Table of bulk modulus and elastic constant C13: crystals that contain ruthenium

Listed here are the bulk modulus and elastic constant C13 of 8 crystals that contain ruthenium, as obtained from SevenNet-l3i5 calculations run in SevenNet.

```
crystal	bulk modulus (GPa)	C13 (GPa)
La4FeRu3Si4 (I-42m)	66	41.1
LaRu3Pb2 (P6/mmm)	127	107.0
Al3NiPtRu (P4mm)	178	154.3
Al4Co2RhRu (I4/mmm)	202	157.7
CoNiRuSi6 (I4mm)	172	168.5
Co2RhRu (P3m1)	248	182.8
Co3Ni3Ru2 (P-4m2)	237	193.7
PtRhRu2 (I4/mmm)	280	229.8
```

Crystals with a higher bulk modulus mostly have a higher elastic constant C13 as well. One exception is Al3NiPtRu. Its bulk modulus is higher than that of CoNiRuSi6 (178 GPa against 172 GPa), and still its elastic constant C13, at 154.3 GPa, is lower than that of CoNiRuSi6, at 168.5 GPa.